The following formation energy and bulk modulus of 7 crystals of three elements were calculated with GPAW at the LDA level. The mean atomic mass is not a calculated result but follows from the formula.

| crystal | formation energy (eV/atom) | mean atomic mass (u) | bulk modulus (GPa) |
|---|---|---|---|
| TaFeSb (half-Heusler) | -0.44 | 119.5 | 204.3 |
| AlInO3 (R3c) | -2.60 | 38.0 | 194.9 |
| LaYSn6 (Fm-3m) | -0.57 | 117.5 | 69.5 |
| In3SbP2 (P3m1) | -0.13 | 88.0 | 61.1 |
| TaW2Mo (F-43m) | -0.12 | 161.1 | 296.6 |
| CuAgS (Cmcm) | -0.13 | 67.8 | 62.8 |
| SrCdO2 (R-3m) | -2.16 | 58.0 | 122.7 |

In general, the formation energy is higher where the mean atomic mass is higher. The tendency does not hold for LaYSn6 and CuAgS. With a higher mean atomic mass (117.5 u against 67.8 u), LaYSn6 still has a lower formation energy (-0.57 eV/atom against -0.13 eV/atom). The formation energy of TaW2Mo, -0.12 eV/atom, is the highest formation energy listed, while that of AlInO3, -2.60 eV/atom, is the lowest formation energy.